Band gap and elastic constant C33 of crystals of space group R-3

For 15 crystals of space group R-3, we calculated the band gap and elastic constant C33 with PBEsol as implemented in the unnamed code.

| crystal | band gap (eV) | C33 (GPa) |
|---|---|---|
| Al3InO6 | 3.725 | 302.6 |
| Ta6Nb | 0.000 | 299.1 |
| V6Mo | 0.000 | 277.0 |
| ScGa3O6 | 3.461 | 249.4 |
| Lu3AlO6 | 4.266 | 227.9 |
| CaLa2MnO6 | 1.811 | 227.9 |
| Lu3GaO6 | 3.738 | 218.0 |
| Li2NbBiO6 | 1.494 | 207.2 |
| Al6Ru | 0.000 | 201.7 |
| Ca2LaRuO6 | 0.335 | 180.4 |
| La2TiPbO6 | 2.039 | 145.2 |
| Si | 0.000 | 144.0 |
| La2HfPbO6 | 2.353 | 119.3 |
| La2ZrPbO6 | 2.388 | 116.1 |
| NbGaCl6 | 0.874 | 20.7 |

We find no clear link between the elastic constant C33 and the band gap in this set. Averaged over the 10 crystals that contain oxygen, the band gap is 2.561 eV, against 0.175 eV for the rest.